# Bulk modulus, formation energy and Young's modulus of crystals of space group C2/m

This table covers 7 crystals of space group C2/m. Their bulk modulus, formation energy and Young's modulus were calculated in SevenNet 0.13.0 at the SevenNet-0 level. Mean atomic masses come from the chemical formulas, not from the calculations.

```
crystal     bulk modulus (GPa)  mean atomic mass (u)  formation energy (eV/atom)  Young's modulus (GPa)
Sc6GaInN8               195.93                    35                      -1.458                  264.3
Zr3TiNb2N6              289.00                    49                      -1.463                  255.5
SrCa4O5                  95.94                    33                      -2.925                  157.3
NiCu2Pt                 193.54                    95                      -0.096                  143.9
Ca2YRuO6                138.02                    37                      -2.446                  138.3
Ti2NiSe2S2               88.41                    54                      -1.066                   96.6
NaBiO3                   52.25                    56                      -1.182                   62.8
```

- Of all entries, Sc6GaInN8 has the highest Young's modulus, at 264.3 GPa, and NaBiO3 the lowest, at 62.8 GPa.
- Broadly, a higher Young's modulus goes with a higher bulk modulus in this set.
- Compare Sc6GaInN8 and Zr3TiNb2N6: Sc6GaInN8 has the higher Young's modulus, 264.3 GPa against 255.5 GPa, yet its bulk modulus of 195.93 GPa is lower than the 289.00 GPa found for Zr3TiNb2N6.
- Averaged over the 3 entries that contain oxygen, the Young's modulus is 119.5 GPa. For the rest it is 190.1 GPa.